**Band gaps of crystals of four elements**

This table holds the band gaps that I calculated for 7 crystals of four elements. The calculations were done with evGW@r2SCAN in VASP. The geometries had been relaxed with PBEsol before I ran these calculations. I derived the mean atomic mass from each formula. It is not a calculated result.

| crystal | structure | mean atomic mass (u) | band gap (eV) |
|---|---|---|---|
| Ca2ZrSnO6 | Pmm2 | 38.6 | 5.757 |
| ZrWMoO8 | Cm | 45.4 | 5.496 |
| Sc2TaNbO8 | Immm | 41.0 | 4.375 |
| ZrSnPb2O6 | Pmm2 | 72.0 | 3.707 |
| YAl2InN4 | P3m1 | 39.2 | 2.657 |
| ZnCdTeSe | P3m1 | 96.1 | 2.090 |
| InCd2AgSe4 | I-42m | 95.4 | 1.018 |

Crystals with a higher mean atomic mass mostly have a smaller band gap. An exception is ZrWMoO8: its mean atomic mass (45.4 u) is higher than that of YAl2InN4 (39.2 u), yet its band gap (5.496 eV) is larger than that of YAl2InN4 (2.657 eV).